A computational survey of formation energy and volume per atom in crystals of space group Cm

Calculated values of the formation energy and volume per atom are presented for 20 crystals of space group Cm. The calculations were carried out with the unnamed code at the r2SCAN level. The mean atomic mass requires no calculation, as it is fixed by the chemical formula.

| crystal | mean atomic mass (u) | formation energy (eV/atom) | volume per atom (Å³) |
|---|---|---|---|
| B6SbN5 | 21.39 | −0.46 | 8.051 |
| SiGe3Sn2N8 | 42.53 | −0.09 | 10.727 |
| ZrHfGe2O8 | 45.25 | −2.69 | 12.633 |
| MgZn5S6 | 45.30 | −1.10 | 20.089 |
| Ga6AsN5 | 46.94 | −0.40 | 12.934 |
| Ti6TaVC4 | 47.26 | −0.72 | 13.011 |
| CaMg5Se6 | 52.95 | −1.54 | 27.651 |
| MgSn3O4 | 55.55 | −1.65 | 17.319 |
| Si5GeSn2 | 56.31 | 0.13 | 23.743 |
| Mg5CdSe6 | 58.98 | −1.35 | 26.687 |
| TaNb2N3 | 68.13 | −1.30 | 10.840 |
| Ga6As5P | 68.66 | −0.46 | 22.308 |
| Ga4Sb2AsP | 78.54 | −0.30 | 25.093 |
| Zn2InAgSe4 | 83.67 | −0.65 | 25.296 |
| AlGa3GeSb2Te | 84.99 | −0.24 | 27.837 |
| Ga3In3Sb2As4 | 91.40 | −0.32 | 27.649 |
| ZnCd2HgSe4 | 100.83 | −0.64 | 27.386 |
| Ge2Sb2Te4Se | 108.68 | −0.06 | 31.183 |
| Hg4SeS3 | 122.19 | −0.23 | 26.898 |
| Zr3HfPb8 | 175.81 | −0.10 | 25.330 |

Across the table, the volume per atom spans from 8.051 Å³ in B6SbN5 up to 31.183 Å³ in Ge2Sb2Te4Se. A larger volume per atom is, for the most part, accompanied by a higher mean atomic mass.

CaMg5Se6 and Ga4Sb2AsP run counter to this tendency. The volume per atom of CaMg5Se6 (27.651 Å³) exceeds that of Ga4Sb2AsP (25.093 Å³), whereas the mean atomic mass of CaMg5Se6 (52.95 u) is lower than that of Ga4Sb2AsP (78.54 u). Despite an almost identical volume per atom, at 26.687 Å³ for Mg5CdSe6 and 26.898 Å³ for Hg4SeS3, the two crystals differ markedly in mean atomic mass: 58.98 u against 122.19 u. The 4 crystals that contain nitrogen have a mean volume per atom of 10.638 Å³, compared with 23.757 Å³ for the remainder. The synthesisability of all these crystals cannot be assessed from such calculations, and certain of them are known only as hypothetical structures.